# Zirconium-doped crystals that contain oxygen, computed change in volume per atom and gap between filled and empty levels

The following table contains the change in volume per atom and gap between filled and empty levels of 15 zirconium-doped crystals that contain oxygen. All values are calculated, using PBE in the unnamed code.

| crystal | crystal structure | defect | change in volume (%) | gap between filled and empty levels (eV) |
|---|---|---|---|---|
| HfGeO4 | I4_1/a | Zr-doped, cell of 24 atoms | 0.259 | 3.988 |
| HfO2 | P2_1/c | Zr-doped, cell of 24 atoms | 0.201 | 3.949 |
| HfSnO4 | I4_1/amd | Zr-doped, cell of 24 atoms | 0.271 | 2.478 |
| TiO2 | Pbca | Zr-doped, cell of 48 atoms | 1.468 | 2.446 |
| BaSrTi2O6 | P4mm | Zr-doped, cell of 30 atoms | 2.249 | 1.901 |
| Y2Si2O7 | P2_1/m | Zr-doped, cell of 44 atoms | -0.693 | 0.559 |
| LuYAl2O6 | Imm2 | Zr-doped, cell of 40 atoms | -0.065 | 0.364 |
| LaYTa2O8 | C2 | Zr-doped, cell of 48 atoms | -1.138 | 0.054 |
| AlGaIn2O6 | R3 | Zr-doped, cell of 40 atoms | 3.927 | 0.000 |
| Sc2AlGaO6 | R3 | Zr-doped, cell of 40 atoms | 1.900 | 0.000 |
| Sc3GaO6 | R-3 | Zr-doped, cell of 40 atoms | 0.935 | 0.000 |
| ScTaO4 | C2/c | Zr-doped, cell of 24 atoms | 0.307 | 0.000 |
| Na3VO4 | I-42m | Zr-doped, cell of 32 atoms | 3.568 | 0.000 |
| La4Ti3O12 | R-3 | Zr-doped, cell of 38 atoms | -1.355 | 0.000 |
| YScTa2O8 | P2 | Zr-doped, cell of 48 atoms | 0.197 | 0.000 |

Averaged over the 3 crystals that contain hafnium, the gap between filled and empty levels is 3.472 eV. For the others the average is 0.444 eV. The change in volume per atom and the gap between filled and empty levels do not appear to be related in any clear way here.